For 16 crystals of four elements, the table lists volume per atom and effective electron mass. These are calculated values, obtained with r2SCAN in the unnamed plane-wave code.

```json
[
  {"crystal": "Mg2CdHgTe4 (P3m1)", "volume per atom (Å³)": 34.62, "electron mass (mₑ)": 0.11},
  {"crystal": "ZnCd4Te4Se (R3m)", "volume per atom (Å³)": 32.56, "electron mass (mₑ)": 0.10},
  {"crystal": "Y2BeAs2Te (P-6m2)", "volume per atom (Å³)": 29.61, "electron mass (mₑ)": 0.57},
  {"crystal": "In2Cu2Te3S (C2)", "volume per atom (Å³)": 27.80, "electron mass (mₑ)": 0.06},
  {"crystal": "ScAlIn4As6 (P3m1)", "volume per atom (Å³)": 27.52, "electron mass (mₑ)": 0.09},
  {"crystal": "NaBi4IO6 (P6/mmm)", "volume per atom (Å³)": 25.52, "electron mass (mₑ)": 0.35},
  {"crystal": "Ga2In3As2P3 (Imm2)", "volume per atom (Å³)": 24.50, "electron mass (mₑ)": 0.06},
  {"crystal": "Ga4SiGeS2 (I-4)", "volume per atom (Å³)": 21.79, "electron mass (mₑ)": 0.11},
  {"crystal": "Ti2Pt2SiGe (R3m)", "volume per atom (Å³)": 17.18, "electron mass (mₑ)": 0.57},
  {"crystal": "Sr2CaMgF8 (I4/mmm)", "volume per atom (Å³)": 13.89, "electron mass (mₑ)": 0.59},
  {"crystal": "SrSn2PbO6 (Pmm2)", "volume per atom (Å³)": 13.58, "electron mass (mₑ)": 0.27},
  {"crystal": "YGa9In2N12 (P1)", "volume per atom (Å³)": 12.54, "electron mass (mₑ)": 0.16},
  {"crystal": "ScGaN2O8 (P-4)", "volume per atom (Å³)": 11.98, "electron mass (mₑ)": 2.54},
  {"crystal": "NbAl2SbO8 (Cm)", "volume per atom (Å³)": 11.75, "electron mass (mₑ)": 0.63},
  {"crystal": "Sc4AlGaN6 (C2/m)", "volume per atom (Å³)": 10.52, "electron mass (mₑ)": 0.38},
  {"crystal": "Ca2H3NO6 (P-62m)", "volume per atom (Å³)": 9.64, "electron mass (mₑ)": 1.97}
]
```

The volume per atom ranges from 9.64 Å³ for Ca2H3NO6 up to 34.62 Å³ for Mg2CdHgTe4. If you compare two crystals, the one with the larger volume per atom usually has the smaller effective electron mass. The trend breaks down for Y2BeAs2Te and Ga4SiGeS2. Although Y2BeAs2Te has the larger volume per atom of the two (29.61 Å³ and 21.79 Å³), its effective electron mass is larger than that of Ga4SiGeS2 (0.57 mₑ and 0.11 mₑ). The calculations don't establish that all of these crystals can be made. Some are purely hypothetical.